# Minimum direct gap, ionisation energy and electron affinity of films that contain tellurium

Below are minimum direct gap, ionisation energy and electron affinity of 9 films that contain tellurium, calculated with LAK using VASP 6.6.1. The crystal structures were relaxed beforehand with PBEsol.

```
crystal            crystal structure                    film  minimum direct gap (eV)  ionisation energy (eV)  electron affinity (eV)
PbTe(001)                  rock salt                   6.4 Å                     1.64                   4.460                   2.817
MgTe(10-10)                 wurtzite                  15.8 Å                     3.23                   6.115                   2.883
BeTe(110)                zinc blende                  11.9 Å                     2.73                   5.387                   3.169
MgZnCd3Te5(11-20)                R3m                   9.0 Å                     2.23                   5.580                   3.350
MgZn2CdTe4(010)                   Cm                   6.6 Å                     2.31                   5.496                   3.394
Pb2TeSe(11-20)                  R-3m                   8.9 Å                     1.31                   4.849                   3.564
Cd2Hg3Te4Se(100)                Imm2                   6.8 Å                     1.27                   5.206                   3.934
LiInTe2(11-20)                  P3m1                   9.0 Å                     1.66                   5.782                   4.125
CdHgTeSe(11-20)                    –  9 Å, Se at the surface                     1.06                   5.534                   4.472
```

Minimum direct gap ranges from 1.06 eV for CdHgTeSe(11-20) up to 3.23 eV for MgTe(10-10). On the whole, electron affinity runs against minimum direct gap: where the minimum direct gap is larger, the electron affinity tends to be smaller. Compare MgZn2CdTe4(010) with PbTe(001). MgZn2CdTe4(010) has the larger minimum direct gap, 2.31 eV against 1.64 eV, and still its electron affinity of 3.394 eV is larger than the 2.817 eV of PbTe(001). A mean minimum direct gap of 1.21 eV holds for the 3 crystals that contain selenium, against 2.30 eV for the rest.